Calculated mean nearest-neighbour distance and energy above the bulk of sheets that contain bromine

Calculated values of mean nearest-neighbour distance and energy above the bulk are given below for 7 sheets that contain bromine. All calculations used LDA and were run in SIESTA 5.4.2.

| crystal | form | mean nearest-neighbour distance (Å) | energy above the bulk (J/m²) |
|---|---|---|---|
| Zr2BrN2Cl | 3 layers | 2.34 | 0.164 |
| MgIBr | 3 layers | 2.75 | 0.188 |
| CrSBr | 2 layers | 2.38 | 0.197 |
| Hf2BrN2Cl | 3 layers | 2.31 | 0.214 |
| ZrBrN | 2 layers | 2.32 | 0.226 |
| Ti2BrN2Cl | 3 layers | 2.20 | 0.236 |
| TiBrO | 2 layers | 2.15 | 0.333 |

The highest energy above the bulk belongs to TiBrO (0.333 J/m²) and the lowest to Zr2BrN2Cl (0.164 J/m²). On the whole, crystals with a larger mean nearest-neighbour distance have a lower energy above the bulk. Compare MgIBr with Zr2BrN2Cl: mean nearest-neighbour distance 2.75 Å against 2.34 Å, energy above the bulk 0.188 J/m² against 0.164 J/m². Here the larger mean nearest-neighbour distance comes with a higher energy above the bulk, contrary to the tendency.